So far, 14 crystals that contain tantalum have been calculated with LDA in GPAW, and their effective hole mass and minimum direct gap are listed in the table. Relaxation of the structures had been done with PBEsol before this step. Only the mean atomic mass does not come from the calculations, since it follows directly from the formula.

\begin{tabular}{lrrrr}
\hline
crystal & structure & hole mass (mₑ) & minimum direct gap (eV) & mean atomic mass (u) \\
\hline
YTaSi2O8 & I-4m2 & 2.384 & 3.560 & 37.83 \\
Li2TaNbO6 & P4/m & 1.743 & 2.317 & 38.37 \\
Li2TaNbO6 & R3 & 2.131 & 3.489 & 38.37 \\
TaNb2VO10 & Pm & 2.248 & 1.772 & 41.26 \\
TaVO5 & P2\_1/m & 2.515 & 1.567 & 44.56 \\
Sr2TaAlO6 & P4/mmm & 1.245 & 1.581 & 47.92 \\
ScTaO4 & Cmmm & 2.079 & 2.486 & 48.32 \\
TaSbO5 & Pmmm & 1.426 & 1.278 & 54.67 \\
YTaO4 & Cmmm & 2.282 & 2.648 & 55.64 \\
TaVS5 & P2\_1/m & 1.061 & 0.827 & 56.03 \\
Ba2TaAlO6 & P4/mmm & 1.357 & 1.221 & 57.86 \\
Ta3VS10 & Pm & 1.514 & 0.765 & 65.31 \\
TaNbN2 & Imm2 & 0.162 & 0.621 & 75.47 \\
Ba2TaBiS6 & Fm-3m & 0.560 & 0.982 & 85.70 \\
\hline
\end{tabular}

In general, the effective hole mass is larger where the minimum direct gap is larger, with some exceptions. The trend does not hold for Li2TaNbO6 (R3) and TaVO5. Although Li2TaNbO6 (R3) has the larger minimum direct gap (3.489 eV against 1.567 eV), its effective hole mass is smaller: 2.131 mₑ against 2.515 mₑ.